## Values of defect formation energy and maximum shift of a host atom across boron interstitials

Below are calculated defect formation energy and maximum shift of a host atom for 18 boron interstitials. The method throughout is PBE, and the code is VASP.

```
crystal   crystal structure                                                                     defect  defect formation energy (eV)  max. shift of a host atom (Å)
Nb3CN2                P-6m2                                           B interstitial, cell of 25 atoms                        -1.243                          0.065
Pd                      fcc                                           B interstitial, cell of 28 atoms                        -1.102                          0.075
CaLiMg2              P4/mmm                                           B interstitial, cell of 33 atoms                         1.164                          0.075
Ti                      hcp                                           B interstitial, cell of 37 atoms                        -0.279                          0.124
FePt                 P4/mmm  B interstitial, +1.6% biaxial strain in the (001) plane, cell of 33 atoms                         0.590                          0.140
Hf4Al2CN              P-3m1                                           B interstitial, cell of 33 atoms                         0.494                          0.274
TaSi2                  Fddd                                           B interstitial, cell of 37 atoms                         2.518                          0.328
IrO2               P4_2/mnm                                           B interstitial, cell of 25 atoms                         0.218                          0.337
AlIr              CsCl type                                           B interstitial, cell of 33 atoms                         4.235                          0.351
IrRu3O8                C2/m                                           B interstitial, cell of 25 atoms                        -0.873                          0.355
AlCu                WC type                                           B interstitial, cell of 37 atoms                         1.863                          0.408
ScTaC2                 R-3m                                           B interstitial, cell of 29 atoms                         2.171                          0.418
Al4CuIr                I422                                           B interstitial, cell of 25 atoms                         0.783                          0.439
BaPd2As2             I4/mmm                                           B interstitial, cell of 26 atoms                         1.194                          0.508
Sb                     R-3m                                           B interstitial, cell of 33 atoms                         2.736                          0.725
B2SbAs                  R3m                                           B interstitial, cell of 29 atoms                         3.368                          0.832
AgSnSe2                R-3m                                           B interstitial, cell of 29 atoms                         1.881                          0.926
AlBN2                    Cm                                           B interstitial, cell of 33 atoms                         3.355                          1.288
```

If you sort by maximum shift of a host atom, you will see the defect formation energy climb along with it for most of the crystals, though not for every one. An exception to watch for is the B interstitial in IrRu3O8. Its maximum shift of a host atom of 0.355 Å is above the 0.075 Å of the B interstitial in CaLiMg2, and still its defect formation energy (-0.873 eV) is lower than that of the B interstitial in CaLiMg2 (1.164 eV). The B interstitial in Al4CuIr and the B interstitial in TaSi2 are another exception: the B interstitial in Al4CuIr has the larger maximum shift of a host atom (0.439 Å against 0.328 Å), yet its defect formation energy is lower (0.783 eV against 2.518 eV). The defect formation energy ranges from -1.243 eV for the B interstitial in Nb3CN2 up to 4.235 eV for the B interstitial in AlIr.